# Computed bulk modulus, volume per atom, density and transverse speed of sound of crystals that contain cobalt

We calculated the bulk modulus, volume per atom, density and transverse speed of sound of 11 crystals that contain cobalt with SevenNet-0. The calculations were run in SevenNet, and the results are collected in the table below.

| crystal | structure | bulk modulus (GPa) | volume per atom (Å³) | density (g/cm³) | transverse speed of sound (km/s) |
|---|---|---|---|---|---|
| Co2P | antifluorite | 202.22 | 11.5 | 7.15 | 2.80 |
| LaYCo4P4 | C2/m | 119.27 | 14.7 | 6.64 | 2.65 |
| TiNbCo4 | Pmma | 186.87 | 12.5 | 8.30 | 2.55 |
| Ti4V4Mn4FeCo3 | I4mm | 229.61 | 12.4 | 7.09 | 2.42 |
| Fe6Co2Ni3Pt | Pm | 173.31 | 11.8 | 9.69 | 2.32 |
| Nb6CoRh | Pm-3 | 200.94 | 17.0 | 8.80 | 2.32 |
| CoNiPd2 | P-6m2 | 156.35 | 13.5 | 10.13 | 2.18 |
| MnCoSn2 | Imm2 | 96.80 | 18.2 | 8.02 | 2.13 |
| Ga2FeCo | Pmc2_1 | 104.43 | 12.7 | 8.34 | 1.89 |
| Ba2CoCuO6 | P-3m1 | 69.08 | 14.0 | 5.85 | 1.88 |
| CoNi2PdSi8 | Pmm2 | 148.31 | 13.9 | 5.04 | 1.84 |

As a rule, crystals with a higher bulk modulus also have a higher transverse speed of sound, though the tendency is not strict. Nb6CoRh and LaYCo4P4 show an exception. The bulk modulus is higher for Nb6CoRh (200.94 GPa, against 119.27 GPa for LaYCo4P4), yet the transverse speed of sound of Nb6CoRh is lower: 2.32 km/s against 2.65 km/s. The same departure from the tendency also appears for CoNi2PdSi8 and MnCoSn2: the bulk modulus of CoNi2PdSi8 is higher (148.31 GPa versus 96.80 GPa), but its transverse speed of sound is lower, at 1.84 km/s compared with 2.13 km/s. Of the crystals listed, Co2P has the highest transverse speed of sound, at 2.80 km/s, and CoNi2PdSi8 has the lowest transverse speed of sound, at 1.84 km/s.